### The density and volume per atom of crystals that contain zirconium

The following table gives the calculated density and volume per atom of 9 crystals that contain zirconium. The calculations were carried out with PBE in the unnamed code. The mean atomic mass given in the table is not a result of the calculations but follows directly from the formula.

| crystal | structure | density (g/cm³) | volume per atom (Å³) | mean atomic mass (u) |
|---|---|---|---|---|
| Mg3ZrN2 | P6/mmm | 1.74 | 30.6 | 32.03 |
| Li3ZrN2 | P-3m1 | 4.27 | 9.1 | 23.34 |
| RbZr2Si3 | Pmm2 | 3.96 | 24.6 | 58.70 |
| ZrSi2 | P4/mmm | 4.06 | 20.1 | 49.13 |
| ZrTi5C6 | P4/mmm | 5.20 | 10.7 | 33.55 |
| ZrHCl4 | P4/mmm | 1.70 | 38.1 | 39.01 |
| ZrGa3Ag | Pm-3m | 6.00 | 22.6 | 81.65 |
| ZrB2 | fluorite | 4.54 | 13.8 | 37.61 |
| ZrB2 | R-3m | 5.10 | 12.2 | 37.61 |

Of all entries, the volume per atom of ZrHCl4 is the largest, with 38.1 Å³. The volume per atom of Li3ZrN2 is the smallest, with 9.1 Å³. As a rule, though not without exceptions, the crystals with the higher densities are those with the smaller volumes per atom. An exception is provided by ZrGa3Ag and Li3ZrN2. The density is higher for ZrGa3Ag, at 6.00 g/cm³ compared with 4.27 g/cm³, yet the volume per atom of ZrGa3Ag is larger, at 22.6 Å³ compared with 9.1 Å³. Despite the larger volume per atom of ZrGa3Ag, its density exceeds that of Li3ZrN2. This follows wholly from the heavier atoms of ZrGa3Ag, whose mean atomic mass is 81.65 u, compared with 23.34 u for Li3ZrN2.